Calculated effective hole mass and formation energy for crystals of space group Fmm2

The table below lists the effective hole mass and formation energy of 10 crystals of space group Fmm2, calculated with PBEsol in GPAW. The column for the mean atomic mass is taken from the formula rather than from the calculations.

| crystal | hole mass (mₑ) | mean atomic mass (u) | formation energy (eV/atom) |
|---|---|---|---|
| Hf3SnO8 | 1.45 | 65.18 | −3.057 |
| Cs2In2Br3Cl3 | 0.49 | 84.15 | −1.437 |
| Cs2Tl2Br3Cl3 | 0.48 | 102.06 | −1.315 |
| Cs2Au2Br3Cl3 | 0.11 | 100.58 | −1.071 |
| Rb2Ti2Ag2PN3 | 0.99 | 55.54 | −0.334 |
| Zn2Cd2TeSeS2 | 0.21 | 78.28 | −0.578 |
| Cs2SiCl3F3 | 1.45 | 50.81 | −2.406 |
| In8AsP7 | 0.09 | 75.64 | −0.219 |
| Na2Ga2Te3Se | 0.47 | 80.90 | −0.628 |
| Rb2Zr2Au2PN3 | 0.30 | 82.03 | −0.522 |

A higher formation energy tends to come with a smaller effective hole mass in this table. It does not hold for Rb2Ti2Ag2PN3 and Cs2Au2Br3Cl3. Here the crystal with the higher formation energy, Rb2Ti2Ag2PN3 (−0.334 eV/atom against −1.071 eV/atom), is also the one whose effective hole mass is larger (0.99 mₑ against 0.11 mₑ).